### Table of mean nearest-neighbour distance, maximum zone-centre phonon frequency without LO shift and density for crystals of space group P3m1

This entry records mean nearest-neighbour distance, maximum zone-centre phonon frequency without LO shift and density of 10 crystals of space group P3m1. The values were calculated with PET-MAD-S 1.6, using UPET. The mean atomic mass was not calculated but followed from the formula.

```
crystal      mean nearest-neighbour distance (Å)  mean atomic mass (u)  max. phonon at Γ, no LO shift (cm⁻¹)  density (g/cm³)
Mg2Pb2TeSe3                                 2.75                   103                                287.24             5.04
Hg2TeSe                                     2.73                   152                                162.47             7.72
Si2GeSn                                     2.46                    62                                446.84             4.22
YAl2InN4                                    1.96                    39                                835.52             4.81
ZrSi5Ge6                                    2.42                    56                                402.57             4.11
Cu6TeSe5                                    2.40                    75                                246.13             6.11
AlIn2Bi3                                    2.83                   147                                280.22             6.75
GaBSb2                                      2.39                    81                                543.85             5.81
TaWMo2N4                                    1.96                    77                                762.05            10.44
Al3P2N                                      2.13                    26                                691.16             2.57
```

In most pairs of crystals, the one with the higher density also had the higher mean atomic mass. The comparison of Cu6TeSe5 with Mg2Pb2TeSe3 ran the other way. With 6.11 g/cm³ against 5.04 g/cm³, Cu6TeSe5 had the higher density, yet its mean atomic mass of 75 u was lower than the 103 u of Mg2Pb2TeSe3. Density is the mean atomic mass divided by the volume per atom. For Mg2Pb2TeSe3 the volume per atom was 34.07 Å³, against 20.48 Å³ for Cu6TeSe5, which made Mg2Pb2TeSe3 less dense despite its heavier atoms. At the top of the range in density stood TaWMo2N4 with 10.44 g/cm³, and at the bottom Al3P2N with 2.57 g/cm³.